For each of 8 point defects in crystals that contain oxygen the table gives maximum gap near the Fermi level and distance to the site's neighbours from PBE calculations run in Quantum ESPRESSO.

```
crystal   crystal structure                                            defect  max. gap near the Fermi level (eV)  mean distance to neighbours (Å)
Ta2O5                  Cmmm                                             20% P                                 0.3                           2.4473
SrZrO3     cubic perovskite                        In-doped, cell of 40 atoms                                 3.4                           2.1311
ZrHfO4                 Cmmm                                            25% Ga                                 3.4                           2.0514
LaYTa2O8                 P2                         W-doped, cell of 24 atoms                                 3.0                           2.0264
MgZn5O6                P3m1                        Cu-doped, cell of 36 atoms                                 0.2                           2.0092
W3MoO12                P4mm                        Ta-doped, cell of 32 atoms                                 0.2                           1.9381
Cu2O                   Cmme  12.5% N, +2.4% biaxial strain in the (110) plane                                 0.4                           1.8199
HfGeO4               I4_1/a                                            25% Al                                 4.1                           1.8154
```

No pattern connecting distance to the site's neighbours and maximum gap near the Fermi level emerges from this table. Ta2O5 with 20% P has the largest distance to the site's neighbours in the table (2.4473 Å), and HfGeO4 with 25% Al has the smallest distance to the site's neighbours (1.8154 Å).